For 14 crystals that contain arsenic, the table lists formation energy and maximum zone-centre phonon frequency without LO shift. These are calculated values, obtained with PET-MAD-S 1.6 in UPET.

```
crystal,formation energy (eV/atom),"max. phonon at Γ, no LO shift (cm⁻¹)"
Cd3SbAs (Cmme),0.020,178
ZrHfAs2P2 (Pm),-0.950,374
GaIn2As2P (P3m1),-0.372,347
In6SbAs2P3 (P31m),-0.320,304
GaAl3As4 (Amm2),-0.572,379
Al2In2BAs5 (R3m),-0.225,625
Al3Ga2As2P3 (Imm2),-0.599,427
Na2SnAs2 (Ibam),-0.411,231
CsCd4AsN2 (P4/mmm),0.207,341
AlGa2SbAs2 (I-4m2),-0.409,361
Al3Ga3AsP5 (P3m1),-0.596,470
B4Sb2AsP (P3m1),0.130,756
In2AsP (P2_1/m),-0.258,446
La2AlAs3 (P-6m2),-1.012,254
```

- I can't see any clear relation between maximum zone-centre phonon frequency without LO shift and formation energy in this table.
- The maximum zone-centre phonon frequency without LO shift hardly differs between GaIn2As2P (347 cm⁻¹) and CsCd4AsN2 (341 cm⁻¹), whereas the formation energy does: -0.372 eV/atom for GaIn2As2P, 0.207 eV/atom for CsCd4AsN2.
- Averaged over the 4 crystals that contain antimony, the formation energy is -0.145 eV/atom. For the others it is -0.479 eV/atom.
- The formation energy ranges from -1.012 eV/atom for La2AlAs3 up to 0.207 eV/atom for CsCd4AsN2.